The table lists 16 films that contain germanium with their ionisation energy and band gap. All values were calculated with HSE06@PBE in GPAW 26.7.0. Before these calculations, each crystal structure had been relaxed with PBE.

```
crystal          crystal structure                     film  ionisation energy (eV)  band gap (eV)
CaGaGeH(11-20)                P3m1                    8.3 Å                    4.30            1.1
Ge3TeSeS(010)                   Cm                    8.0 Å                    5.18            1.1
Ge2SnTe2S(010)                  Cm                    8.4 Å                    5.03            1.2
SiGe3(11-20)                   R3m         10.0 Å, H-capped                    4.77            1.5
Si2Ge(001)                    C2/c          6.5 Å, H-capped                    5.04            1.7
MgGeN2(11-20)                 P3m1                    8.1 Å                    5.85            1.9
GeO2(001)                   rutile                    8.7 Å                    8.46            2.0
GeSe2(110)                   I-42d                    6.4 Å                    6.30            2.1
HfGeO4(100)                   Cmmm                    9.9 Å                    8.95            2.2
K2Au2GeSe4(010)                  –  10 Å, Se at the surface                    5.71            2.3
GeSnO4(010)                   Cmmm                   13.3 Å                    8.81            2.3
GeSiC2(110)                  I-42d         11.1 Å, H-capped                    5.37            2.9
SiGeN2O(100)                  P2_1                   19.3 Å                    7.77            4.3
SiGeO4(010)                 P2_1/c                    8.7 Å                    9.81            4.6
LiGeBO4(100)                   I-4                   11.4 Å                    8.59            5.2
BaGeF6(11-20)                 R-3m                    3.7 Å                   10.62            8.2
```

Here ionisation energy and band gap mostly rise together. A higher ionisation energy usually comes with a larger band gap. GeO2(001) is an exception. Its ionisation energy is higher than that of GeSiC2(110) (8.46 eV against 5.37 eV). Yet its band gap is smaller: 2.0 eV against 2.9 eV. Another counter-example is HfGeO4(100) compared with SiGeN2O(100). The higher ionisation energy belongs to HfGeO4(100), with 8.95 eV against 7.77 eV. Even so, HfGeO4(100) has a band gap of 2.2 eV, which is smaller than the 4.3 eV of SiGeN2O(100). Split the table in two. The 6 crystals that contain oxygen have a mean ionisation energy of 8.73 eV. The others have a mean of 5.82 eV. Compare GeO2(001) and LiGeBO4(100). The ionisation energy is nearly equal, 8.46 eV against 8.59 eV, but the band gap is not: 2.0 eV for GeO2(001), 5.2 eV for LiGeBO4(100). Of all the crystals here, BaGeF6(11-20) has the highest ionisation energy: 10.62 eV. At the other end sits CaGaGeH(11-20), with 4.30 eV.